### Table of ionisation energy and minimum direct gap: films with (001) faces that contain chlorine

The table lists ionisation energy and minimum direct gap for 7 films with (001) faces that contain chlorine, calculated with PBE0@PBE in GPAW. All crystal structures had first been relaxed with PBEsol.

| crystal | crystal structure | film | ionisation energy (eV) | minimum direct gap (eV) |
|---|---|---|---|---|
| NaAgCl2(001) | – | 11 Å, Na at the surface | 6.2 | 5.566 |
| Hg2P3Cl(001) | C2/c | 11.2 Å | 5.7 | 1.188 |
| KAgCl2(001) | – | 11 Å, K at the surface | 4.5 | 5.515 |
| KCl(001) | rock salt | 9.3 Å | 7.6 | 6.984 |
| AgCl(001) | rock salt | 10.9 Å | 7.0 | 4.595 |
| RbCl(001) | rock salt | 19.6 Å | 7.5 | 6.840 |
| LiAgCl2(001) | – | 11 Å, Li at the surface | 6.8 | 5.673 |

As ionisation energy rises, minimum direct gap mostly rises too. Against this tendency, the ionisation energy of AgCl(001) exceeds that of NaAgCl2(001) (7.0 eV against 6.2 eV), while its minimum direct gap is smaller: 4.595 eV against 5.566 eV. The largest minimum direct gap belongs to KCl(001) (6.984 eV), the smallest to Hg2P3Cl(001) (1.188 eV).